Calculated work function and density of states near the Fermi level of films with (111) faces

Below are calculated values for 17 films with (111) faces. The table gives the work function and density of states near the Fermi level, computed with PBE in CP2K 2026.2. All structures come from an earlier relaxation with PBEsol.

| crystal | crystal structure | film | work function (eV) | DOS within 0.2 eV of the Fermi level (states/eV per atom) |
|---|---|---|---|---|
| Ti4Ta2Ni3(111) | – | 10 Å, Ta at the surface | 3.393 | 1.86 |
| Rb2WCl6(111) | Fm-3m | 22.7 Å | 3.965 | 1.20 |
| GaNi3(111) | Cu3Au type | 4.1 Å | 4.891 | 1.16 |
| TiPd3(111) | Cu3Au type | 4.5 Å | 4.788 | 0.91 |
| W(111) | Pm-3n | 8.4 Å | 4.389 | 0.90 |
| MgScAl2(111) | – | 8 Å, Al at the surface | 4.106 | 0.88 |
| Ti2Co3Si4(111) | – | 9 Å, Ti at the surface | 2.573 | 0.81 |
| Ir3Mo(111) | Cu3Au type | 6.7 Å | 5.440 | 0.67 |
| CoSi2(111) | fluorite | 6.1 Å | 5.163 | 0.56 |
| Al3Co(111) | Cu3Au type | 10.9 Å | 4.475 | 0.48 |
| GaIn3Pt2(111) | – | 15 Å, Ga at the surface | 4.331 | 0.43 |
| AlIn3Pt2(111) | – | 15 Å, Al at the surface | 4.353 | 0.41 |
| Ga3InAu2(111) | – | 14 Å, In at the surface | 3.861 | 0.40 |
| Co3Cu2Si4(111) | – | 9 Å, Cu at the surface | 4.341 | 0.36 |
| Ga3Au2Sb(111) | – | 14 Å, Sb at the surface | 4.272 | 0.34 |
| Li4Zn3Al(111) | – | 14 Å, Al at the surface | 4.388 | 0.33 |
| Ag2Au3(111) | – | 12 Å, Ag at the surface | 4.576 | 0.29 |

The data give no clear trend between the work function and the density of states near the Fermi level. The work function is largest for Ir3Mo(111) (5.440 eV) and smallest for Ti2Co3Si4(111) (2.573 eV).